For each of 8 crystals that contain platinum, the elastic constant C12 and formation energy were calculated with PBEsol in the unnamed code and entered in the table below.

| crystal | C12 (GPa) | formation energy (eV/atom) |
|---|---|---|
| Cu2PtRh (I4/mmm) | 185.6 | 0.0309 |
| Al2Pt (I4/mmm) | 171.2 | -0.7213 |
| NbPt2Mo5 (P-4m2) | 165.3 | -0.1813 |
| YPt6B2 (P6/mmm) | 153.8 | -0.6795 |
| Ta2Al5Pt (P4/mmm) | 146.3 | -0.2836 |
| Ti2CrPt (Heusler) | 130.8 | -0.5399 |
| PtRhMo2 (P4mm) | 106.0 | -0.1716 |
| SrZnGaPt (R3m) | 77.8 | -0.6146 |

As far as this table goes, the elastic constant C12 does not follow the formation energy in any clear way. No crystal in the table exceeds Cu2PtRh in elastic constant C12 (185.6 GPa), and none falls below SrZnGaPt (77.8 GPa).